Computed elastic constant C11 and band gap for crystals with the rock-salt structure

The following table gives the elastic constant C11 and band gap for 9 crystals with the rock-salt structure. Every entry is the result of an HSE06 calculation performed with the unnamed plane-wave code.

```json
[
  {"crystal": "MgTe", "C11 (GPa)": 97.15, "band gap (eV)": 1.1},
  {"crystal": "MgSe", "C11 (GPa)": 125.17, "band gap (eV)": 2.7},
  {"crystal": "CdS", "C11 (GPa)": 132.47, "band gap (eV)": 1.2},
  {"crystal": "PbS", "C11 (GPa)": 135.87, "band gap (eV)": 0.9},
  {"crystal": "GaN", "C11 (GPa)": 380.01, "band gap (eV)": 1.9},
  {"crystal": "TaGe", "C11 (GPa)": 407.62, "band gap (eV)": 0.0},
  {"crystal": "ZrC", "C11 (GPa)": 496.70, "band gap (eV)": 0.0},
  {"crystal": "TaB", "C11 (GPa)": 598.82, "band gap (eV)": 0.0},
  {"crystal": "TaC", "C11 (GPa)": 796.10, "band gap (eV)": 0.0}
]
```

On the whole, crystals with a larger band gap have a lower elastic constant C11, although there are exceptions. Consider GaN and MgTe. The band gap is 1.9 eV for GaN and 1.1 eV for MgTe, so GaN has the larger band gap. Its elastic constant C11, however, is higher: 380.01 GPa, as against 97.15 GPa. If I take only the 3 crystals that contain tantalum, the mean band gap comes to 0.0 eV. The remaining crystals give a mean of 1.3 eV.